Crystals of space group P-1: lattice parameter b, Poisson's ratio and mean nearest-neighbour distance

We calculated the lattice parameter b, Poisson's ratio and mean nearest-neighbour distance of 6 crystals of space group P-1 with SevenNet-l3i5+D3(BJ), using SevenNet, and the results are listed below.

```
crystal          b (Å)  Poisson's ratio  mean nearest-neighbour distance (Å)
K2AgAuO4         5.635            0.300                               2.1733
Ca4Hf3SnO12      5.728            0.268                               2.1287
Al2PO5           5.989            0.268                               1.6587
Hf2SiSnO8        5.518            0.288                               1.9127
Ca4HfSn3O12      5.724            0.281                               2.1286
SiH22C16Br6N2F2  8.078            0.359                               1.3115
```

Sorting by Poisson's ratio does not bring any clear order into mean nearest-neighbour distance for this set. The 3 crystals that contain tin have a mean Poisson's ratio of 0.279. For the others the mean is 0.309.